This table holds maximum zone-centre phonon frequency without LO shift, elastic constant C44 and mean nearest-neighbour distance for 10 crystals that contain gold. The values come from PBE calculations run in VASP 6.6.1.

```
crystal,structure,"max. phonon at Γ, no LO shift (cm⁻¹)",C44 (GPa),mean nearest-neighbour distance (Å)
RbKAu2,Heusler,92.7,7,3.56
InAg2Au,Heusler,126.1,44,2.91
Au3Pd,Cu3Au type,157.3,31,2.90
Zn2AgAu,Heusler,141.6,52,2.76
LiAu,CsCl type,324.4,39,2.70
Nb3Au,Pm-3n,218.4,44,2.69
Ni2AuSn,Heusler,185.1,63,2.69
Cu3Au,Cu3Au type,203.7,65,2.67
Al5AuS8,F-43m,458.0,50,2.36
KAuSeO6,P312,636.5,14,1.96
```

Of all entries, KAuSeO6 has the highest maximum zone-centre phonon frequency without LO shift (636.5 cm⁻¹) and RbKAu2 the lowest maximum zone-centre phonon frequency without LO shift (92.7 cm⁻¹). The mean nearest-neighbour distance and the maximum zone-centre phonon frequency without LO shift tend to move in opposite directions: a larger mean nearest-neighbour distance usually comes with a lower maximum zone-centre phonon frequency without LO shift. The tendency does not hold for LiAu and Cu3Au. The mean nearest-neighbour distance of LiAu is larger, at 2.70 Å against 2.67 Å, but its maximum zone-centre phonon frequency without LO shift is higher: 324.4 cm⁻¹ against 203.7 cm⁻¹.